# Effective electron mass and refractive index for crystals that contain selenium

Each row holds one of 9 crystals that contain selenium. The columns give the effective electron mass and refractive index, calculated with PBEsol in VASP.

| crystal | structure | electron mass (mₑ) | long-wavelength refractive index |
|---|---|---|---|
| MgZn5Se6 | P3m1 | 0.10 | 2.6 |
| Mg2SeS | P4/mmm | 0.31 | 2.5 |
| Mg6TeSeO12 | R-3 | 0.49 | 1.8 |
| TaCu3Se4 | P-43m | 1.06 | 2.7 |
| Mg3Se2S | Imm2 | 0.21 | 2.1 |
| Zn3BeSeS3 | P3m1 | 0.19 | 2.5 |
| CaCu2SiSeS3 | Cm | 0.30 | 2.7 |
| CaMg3Se4 | Pm-3m | 0.28 | 2.6 |
| Na4Mg2Se3S | Fmm2 | 0.25 | 2.0 |

Among these crystals, the effective electron mass is largest for TaCu3Se4 (1.06 mₑ). It is smallest for MgZn5Se6 (0.10 mₑ). The refractive index varies without a clear pattern when the crystals are compared by effective electron mass. The mean effective electron mass is 0.27 mₑ for the 6 crystals that contain magnesium. It is 0.52 mₑ for the remaining crystals.